Table of maximum shift of a host atom and defect formation energy for point defects in crystals that contain arsenic

I ran PBEsol calculations in VASP 6.6.1 on 8 point defects in crystals that contain arsenic to get their maximum shift of a host atom and defect formation energy. The table gives the results.

| crystal | crystal structure | defect | max. shift of a host atom (Å) | defect formation energy (eV) |
|---|---|---|---|---|
| Nb2AsP | Cc | P vacancy (site 1 of 2), cell of 31 atoms | 0.0 | 4.777 |
| Ga2In2As3P | Fmm2 | As-on-P antisite, −1% biaxial strain in the (010) plane, cell of 32 atoms | 0.1 | 0.124 |
| Nb4AsP3 | Pmm2 | Nb vacancy (site 1 of 4), cell of 31 atoms | 0.1 | 4.923 |
| AlIn3SbAs3 | R3m | Al-on-In antisite, cell of 32 atoms | 0.1 | -0.309 |
| Ca2Y2As2C | P-6m2 | C vacancy, cell of 27 atoms | 0.2 | 0.236 |
| CuAsS | Pnma | S vacancy, cell of 23 atoms | 0.5 | 2.042 |
| Al2Ga2AsP3 | Pm | As interstitial, cell of 33 atoms | 0.9 | 3.712 |
| LaAsTe | Pnma | La interstitial, cell of 25 atoms | 1.9 | 2.021 |

The defect formation energy ranges from -0.309 eV for the Al-on-In antisite in AlIn3SbAs3 to 4.923 eV for the Nb vacancy in Nb4AsP3. The maximum shift of a host atom and the defect formation energy appear unrelated here. Averaged over the 4 crystals that contain phosphorus, the defect formation energy is 3.384 eV. For the rest it is 0.997 eV.

For the defect energies I assume neutral defects and atoms exchanged with the pure elements.